In this example we consider 7 films that contain germanium. For each of them the ionisation energy, electron affinity and band gap were calculated at the r2SCAN level using the unnamed plane-wave code, and the results are collected in the following table. All structures had been relaxed beforehand, using PBE.

| crystal | crystal structure | film | ionisation energy (eV) | electron affinity (eV) | band gap (eV) |
|---|---|---|---|---|---|
| Ge3Sn(11-20) | R3m | 4.2 Å, H-capped | 5.119 | 3.295 | 1.824 |
| K2Au2GeSe4(010) | – | 10 Å, Se at the surface | 5.330 | 3.592 | 1.738 |
| Si2GeSn(11-20) | P3m1 | 8.2 Å, H-capped | 4.814 | 3.283 | 1.531 |
| SiGe(010) | Amm2 | 13.9 Å, H-capped | 4.552 | 3.477 | 1.075 |
| GeSn(010) | P2_1/m | 8.8 Å, H-capped | 4.656 | 3.828 | 0.829 |
| Si2GeC(100) | Pmn2_1 | 8.4 Å | 5.090 | 4.603 | 0.487 |
| TiGe(0001) | P6_3/mmc | 7.6 Å | 4.791 | 4.439 | 0.352 |

Broadly speaking, the electron affinity decreases as the band gap increases in this set, so that a larger band gap generally means a smaller electron affinity. The trend does not hold for Ge3Sn(11-20) and Si2GeSn(11-20). Although the band gap of Ge3Sn(11-20) is larger (1.824 eV compared with 1.531 eV), its electron affinity of 3.295 eV is larger than the 3.283 eV of Si2GeSn(11-20). Of the crystals in the table, Ge3Sn(11-20) has the largest band gap, 1.824 eV, and TiGe(0001) has the smallest, 0.352 eV.